The density and mean nearest-neighbour distance of 11 crystals of space group Cmc2_1 were computed with MACE, using MACE-MPA-0, and are shown in the following table. The mean atomic mass in the table is not a result of the calculations. It follows directly from the formula.

```
crystal   mean atomic mass (u)  density (g/cm³)  mean nearest-neighbour distance (Å)
K3SbS4                    45.9              2.4                                2.693
Ti2N2O                    27.9              2.8                                1.874
Mg2PN3                    20.3              3.0                                1.792
Al2BN3                    17.8              3.4                                1.697
Cs2Se3                   100.5              4.0                                2.884
ScNbO4                    33.6              4.2                                1.963
Cs2TeSe2                 110.3              4.3                                3.053
BaMnF4                    44.7              4.3                                2.222
Cs2Te3                   129.7              4.3                                3.237
MgCd3O4                   53.2              5.7                                2.103
TaNb2N5                   54.6              6.9                                2.013
```

Of the crystals in the table, Cs2Te3 has the largest mean nearest-neighbour distance (3.237 Å) and Al2BN3 the smallest (1.697 Å). In most cases, the crystals with a larger mean nearest-neighbour distance are also those with a higher mean atomic mass. The tendency does not hold for K3SbS4 and TaNb2N5. With 2.693 Å against 2.013 Å, K3SbS4 has the larger mean nearest-neighbour distance, but with 45.9 u against 54.6 u, its mean atomic mass is lower.